Results: density and mean nearest-neighbour distance of crystals of space group I-4m2 that contain phosphorus

Below are the density and mean nearest-neighbour distance of 10 crystals of space group I-4m2 that contain phosphorus. Every value was computed with PBE using Quantum ESPRESSO 7.5.

| crystal | density (g/cm³) | mean nearest-neighbour distance (Å) |
|---|---|---|
| In5AsP4 | 4.8 | 2.592 |
| In3AsP2 | 4.9 | 2.601 |
| B3PN2 | 3.3 | 1.679 |
| Ga5AsP4 | 4.3 | 2.396 |
| GaIn2Sb2P | 5.2 | 2.660 |
| Al2Ga3P5 | 3.3 | 2.384 |
| Al5AsP4 | 2.6 | 2.397 |
| In5Sb3P2 | 5.2 | 2.720 |
| AlIn2SbP2 | 4.5 | 2.555 |
| In3As2P | 5.1 | 2.636 |

On the whole, crystals with a larger mean nearest-neighbour distance also have a higher density, though the trend is not strict. Comparing Al5AsP4 and B3PN2 shows an exception. The mean nearest-neighbour distance is larger for Al5AsP4 (2.397 Å) than for B3PN2 (1.679 Å). The density, however, is lower for Al5AsP4 (2.6 g/cm³) than for B3PN2 (3.3 g/cm³).